### Crystals that contain platinum compared by maximum zone-centre phonon frequency without LO shift, volume per atom and elastic constant C44

Below are the maximum zone-centre phonon frequency without LO shift, volume per atom and elastic constant C44 of 14 crystals that contain platinum. The values are results of PET-OMat-S calculations carried out with UPET 0.3.1. The column of mean atomic mass is derived from the formula of each crystal rather than calculated.

```
crystal             mean atomic mass (u)  max. phonon at Γ, no LO shift (cm⁻¹)  volume per atom (Å³)  C44 (GPa)
BaPt2B2 (I4/mmm)                     110                                 751.2                  18.2         31
CoPt2Si6 (I4/mmm)                     69                                 398.7                  15.1         15
TiAlCoPt (P4mm)                       82                                 347.9                  14.1         77
AlNiCuPt (F-43m)                      86                                 280.8                  13.1         95
CoCuPt (I4mm)                        106                                 249.1                  13.0        109
Sr2Cd5Pt5 (P-6m2)                    143                                 222.6                  21.8         26
Ni3PtMo4 (P4/mmm)                     94                                 221.0                  13.7        148
Pt2RhIr (P3m1)                       171                                 214.9                  15.0         51
MnGaCuPt (F-43m)                      96                                 205.8                  14.1         74
AgPt3 (Cu3Au type)                   173                                 186.2                  16.0         82
TaNbPt6 (P4/mmm)                     181                                 186.0                  16.0         85
Ni3Pt3Pb2 (P-4m2)                    147                                 176.5                  15.8         47
ZnIn3Pt2 (R3m)                       133                                 155.1                  21.6         12
TiPt (CsCl type)                     121                                 147.3                  16.0         44
```

Ni3PtMo4 has the highest elastic constant C44 (148 GPa) and ZnIn3Pt2 the lowest (12 GPa). The volume per atom and the elastic constant C44 tend to change in opposite directions: crystals with a larger volume per atom mostly have a lower elastic constant C44. TaNbPt6 has a larger volume per atom than Pt2RhIr (16.0 Å³ against 15.0 Å³), but its elastic constant C44 is higher (85 GPa against 51 GPa). AgPt3 and CoPt2Si6 also deviate from the trend: AgPt3 has the larger volume per atom (16.0 Å³ against 15.1 Å³), but its elastic constant C44 is higher (82 GPa against 15 GPa). The 3 crystals that contain nickel have a mean elastic constant C44 of 97 GPa. For the others, the mean is 55 GPa.